In this exercise we work with 8 crystals with the rock-salt structure, whose elastic constant C12 and lattice parameter a were computed at the PBE+D3(BJ) level in GPAW 26.7.0.

\begin{tabular}{lrr}
\hline
crystal & C12 (GPa) & a (Å) \\
\hline
KI & 3 & 7.003 \\
KBr & 4 & 6.550 \\
RbCl & 5 & 6.583 \\
LiI & 14 & 5.865 \\
LiBr & 18 & 5.385 \\
LiCl & 23 & 5.034 \\
InSe & 43 & 5.830 \\
InS & 54 & 5.605 \\
\hline
\end{tabular}

If the rows are compared pairwise, the one with the higher elastic constant C12 usually has the smaller lattice parameter a. InSe runs against this trend. Its elastic constant C12 is higher than that of LiBr (43 GPa against 18 GPa), yet its lattice parameter a is larger (5.830 Å against 5.385 Å). Reading down the column, InS has the highest elastic constant C12, 54 GPa, and KI the lowest, 3 GPa.